Calculated surface energy and mean nearest-neighbour distance of films with (11-20) faces

The table lists the surface energy and mean nearest-neighbour distance of 16 films with (11-20) faces, calculated with PET-OMat-S in UPET 0.3.1.

| crystal | crystal structure | film | surface energy (J/m²) | mean nearest-neighbour distance (Å) |
|---|---|---|---|---|
| NbVN2(11-20) | P-6m2 | 8.5 Å | 2.547 | 2.035 |
| TiAl2W3C2(11-20) | P3m1 | 4.5 Å | 2.501 | 2.209 |
| FeNi(11-20) | WC type | 8.8 Å | 2.334 | 2.438 |
| CoNiCu(11-20) | P3m1 | 3.8 Å | 2.193 | 2.370 |
| VAlC2(11-20) | P6_3mc | 8.2 Å | 1.936 | 1.886 |
| NiPd(11-20) | R-3m | 4.0 Å | 1.729 | 2.495 |
| NbAl(11-20) | WC type | 7.3 Å | 1.708 | 2.783 |
| TiS(11-20) | WC type | 11.3 Å | 1.430 | 2.445 |
| AlCu(11-20) | R-3m | 5.6 Å | 1.224 | 2.510 |
| BeSiP2(11-20) | R3m | 7.2 Å | 0.928 | 2.156 |
| SrGe2(11-20) | CdI2 type | 6.3 Å | 0.597 | 2.836 |
| Li2CdSiGe2(11-20) | R3m | 6.5 Å | 0.413 | 2.569 |
| ZnFeTe2(11-20) | P-3m1 | 6.3 Å | 0.376 | 2.545 |
| GaInAs2(11-20) | R3m | 4.2 Å | 0.375 | 2.487 |
| SrZn2Sb2(11-20) | P-3m1 | 4.6 Å | 0.344 | 2.793 |
| GaInSbAs(11-20) | R3m | 4.4 Å | 0.271 | 2.556 |

The mean nearest-neighbour distance ranges from 1.886 Å for VAlC2(11-20) to 2.836 Å for SrGe2(11-20). A larger mean nearest-neighbour distance is, for the most part, accompanied by a lower surface energy.

The tendency does not hold for NbAl(11-20) and GaInAs2(11-20). Although NbAl(11-20) has a larger mean nearest-neighbour distance (2.783 Å, compared with 2.487 Å), its surface energy is higher: 1.708 J/m² against 0.375 J/m². A nearly equal mean nearest-neighbour distance, 2.495 Å for NiPd(11-20) and 2.487 Å for GaInAs2(11-20), does not mean a similar surface energy. The values are 1.729 J/m² and 0.375 J/m².